# Table of net spin moment per atom, volume per atom and formation energy for crystals that contain nickel

Using VASP 6.6.1 and PBE, we calculated the net spin moment per atom, volume per atom and formation energy for 13 crystals that contain nickel, and the table shows the results.

```
crystal	structure	net moment per atom (μB)	volume per atom (Å³)	formation energy (eV/atom)
NiPt2Sb2	Ibam	0.00	18.15	-0.334
Rb2NiAs2	Cmcm	0.00	29.91	-0.402
Ni2WSi3	Pmc2_1	0.00	13.06	-0.398
FeNiMo	P2_1/m	0.00	12.30	0.018
In3TlNi6	P6_3/mmc	0.00	15.74	-0.075
SrGa8Ni4	I4/mmm	0.00	15.14	-0.346
Ni3SiB	I4/mcm	0.00	10.68	-0.201
Ni5Cu2Au8	Immm	0.03	14.77	0.060
Hf9Fe8Ni3	I4/m	0.12	15.06	-0.271
NiCuPt	half-Heusler	0.31	14.96	0.371
Mn5Al5Ni3	R3m	0.47	13.01	-0.109
Ni7Pd	Pmmm	0.60	11.50	0.023
Fe2Co3Ni5	P4/mmm	1.42	11.30	0.091
```

A higher formation energy mostly comes with a larger net spin moment per atom. Compare FeNiMo with Hf9Fe8Ni3. FeNiMo has a higher formation energy, 0.018 eV/atom against −0.271 eV/atom, and still its net spin moment per atom, at 0.00 μB, is smaller than that of Hf9Fe8Ni3, at 0.12 μB.